### Calculated lattice parameter a, formation energy and density for crystals of space group I-4m2

The table lists lattice parameter a, formation energy and density for 6 crystals of space group I-4m2. All values were calculated with SCAN in GPAW 26.7.0.

```
crystal   a (Å)  formation energy (eV/atom)  density (g/cm³)
Al3As2P   3.966                      -0.651              3.3
Mg3TeSe2  4.332                      -1.276              3.5
SiGe      4.962                       0.416              5.0
Zn3TeSe2  4.102                      -0.665              5.5
Cd3TeSe2  4.426                      -0.616              5.7
SiPb      5.508                       0.603              8.2
```

SiPb has the highest formation energy, at 0.603 eV/atom. Mg3TeSe2 has the lowest, at -1.276 eV/atom. Sort the crystals by formation energy. The lattice parameter a then mostly rises along the list. So a higher formation energy tends to go with a larger lattice parameter a. Compare Al3As2P with Mg3TeSe2. Al3As2P has the higher formation energy: -0.651 eV/atom against -1.276 eV/atom. Its lattice parameter a is smaller, though: 3.966 Å against 4.332 Å. Group the crystals. 3 of them contain selenium, with a mean formation energy of -0.852 eV/atom. The others give a mean of 0.123 eV/atom.